### Calculated minimum direct gap and effective hole mass of crystals that contain sulfur

For 10 crystals that contain sulfur, the minimum direct gap and effective hole mass given below were obtained from PBEsol calculations performed with FLEUR MaX-R8.1.

| crystal | minimum direct gap (eV) | hole mass (mₑ) |
|---|---|---|
| Pb5Te4S (C2/m) | 0.544 | 0.108 |
| Cd2SeS (R3m) | 0.610 | 0.191 |
| Mg2HgSeS2 (P3m1) | 0.636 | 0.248 |
| GeSnS2 (Pm) | 0.840 | 0.244 |
| GaInTeS (Pmn2_1) | 0.991 | 0.370 |
| ScCuS2 (P3m1) | 1.482 | 0.400 |
| Zn4CdS5 (R3m) | 1.548 | 0.508 |
| MgHgS2 (R-3m) | 2.037 | 0.955 |
| ZnS (zinc blende) | 2.091 | 0.355 |
| ZnS (wurtzite) | 2.163 | 0.427 |

In general, a larger effective hole mass is accompanied by a larger minimum direct gap. One departure from the trend involves ScCuS2 and ZnS (zinc blende): ScCuS2 has the larger effective hole mass of the two (0.400 mₑ versus 0.355 mₑ) but the smaller minimum direct gap (1.482 eV versus 2.091 eV). Of all entries, MgHgS2 shows the largest effective hole mass, 0.955 mₑ, and Pb5Te4S the smallest, 0.108 mₑ.